# Crystals that contain sulfur: elastic constant C13, elastic constant C12 and formation energy

The table contains 9 crystals that contain sulfur together with their elastic constant C13, elastic constant C12 and formation energy, which were calculated with r2SCAN+rVV10 in the unnamed code.

| crystal | structure | C13 (GPa) | C12 (GPa) | formation energy (eV/atom) |
|---|---|---|---|---|
| SiGeS4 | P-4m2 | 11.7 | -5.19 | -0.6062 |
| Sb2Te2S | R3m | 21.4 | 42.87 | -0.1608 |
| Ga3InSe3S | P3m1 | 11.2 | 27.99 | -0.6746 |
| Cu2SeS | P-6m2 | 93.1 | 108.40 | -0.1449 |
| Hf2SeS3 | P3m1 | 8.4 | 27.76 | -1.7962 |
| WMoS4 | P-6m2 | 10.1 | 60.21 | -1.0317 |
| GeSn2Se2S | P3m1 | 27.1 | 24.84 | -0.3613 |
| WMoSe2S2 | P-6m2 | 10.5 | 52.00 | -0.8610 |
| Sn3TeSeS | P3m1 | 27.4 | 25.00 | -0.3919 |

The formation energy ranged from -1.7962 eV/atom for Hf2SeS3 to -0.1449 eV/atom for Cu2SeS. Crystals with a higher formation energy tended to have a higher elastic constant C13 as well. An exception to this was Sb2Te2S: its formation energy (-0.1608 eV/atom) was higher than that of Sn3TeSeS (-0.3919 eV/atom), but its elastic constant C13 (21.4 GPa) was lower than that of Sn3TeSeS (27.4 GPa).